I run PET-OMat-S calculations in UPET for 18 crystals of space group Cmmm, and the table shows the resulting density and minimum optical phonon frequency.

```
crystal      density (g/cm³)  min. optical phonon at Γ (cm⁻¹)
NaMnF4                  3.14                           -238.5
ZrMoS4                  4.12                             47.5
Al4CuAg                 4.31                             56.8
BaCr3O4                 4.47                             91.6
FeNi3Si8                4.83                             72.2
ZrTi2Si2Ge              5.33                            -63.5
Ti3Mn                   5.36                            -58.8
Al4CuIr                 5.98                           -147.0
TaGaSe4                 6.30                            -90.6
Ga2AgAs2                6.53                            -42.4
TaAlSe2O2               6.86                           -165.2
Al6CoRh5                7.70                            133.8
Ti2Al6CuPt3             8.41                             47.9
Zr3Nb2WN6               8.79                           -188.6
TaNb3C4                 9.26                             82.0
TiTaGe2                 9.30                            -37.7
ZrHfN                   9.92                            -91.2
TiRe                   12.70                            198.1
```

The density tells you little about the minimum optical phonon frequency here. The two show no clear link in this table. The minimum optical phonon frequency ranges from -238.5 cm⁻¹ for NaMnF4 up to 198.1 cm⁻¹ for TiRe. I list imaginary phonon frequencies as negative numbers here. Any negative entry therefore means that the structure is not stable in this form. This kind of calculation leaves open whether each of these crystals can be made, and a few of them exist only on paper.